Calculated effective electron mass, volume per atom and band gap of crystals of three elements

In this example we computed the effective electron mass, volume per atom and band gap of 9 crystals of three elements. Every calculation used PBEsol and was run in VASP.

<table>
<tr><th>crystal</th><th>electron mass (mₑ)</th><th>volume per atom (Å³)</th><th>band gap (eV)</th></tr>
<tr><td>BaMoSe4 (I4_1/a)</td><td>1.12</td><td>30.733</td><td>0.46</td></tr>
<tr><td>MgZnSe2 (Pca2_1)</td><td>0.15</td><td>24.231</td><td>1.91</td></tr>
<tr><td>Pb2TeO5 (C2/m)</td><td>0.64</td><td>17.231</td><td>1.27</td></tr>
<tr><td>Sn2OF2 (P4_2/nmc)</td><td>0.47</td><td>16.847</td><td>1.94</td></tr>
<tr><td>MoTe2O9 (P-3m1)</td><td>0.23</td><td>13.526</td><td>0.32</td></tr>
<tr><td>Y4SiO8 (C2/m)</td><td>0.56</td><td>13.454</td><td>3.45</td></tr>
<tr><td>Ta2PbO6 (Pnma)</td><td>1.08</td><td>13.322</td><td>2.55</td></tr>
<tr><td>HfSnO4 (I4_1/a)</td><td>0.38</td><td>11.183</td><td>3.05</td></tr>
<tr><td>Al3InO6 (Pc)</td><td>0.34</td><td>9.204</td><td>3.48</td></tr>
</table>

We also compared the volume per atom with the effective electron mass, but in this table the two showed no clear relation. Looking down the effective electron mass column, we found the largest value for BaMoSe4 (1.12 mₑ) and the smallest for MgZnSe2 (0.15 mₑ). Y4SiO8 and Ta2PbO6 had nearly the same volume per atom (13.454 Å³ and 13.322 Å³), but their effective electron mass differed clearly: 0.56 mₑ against 1.08 mₑ.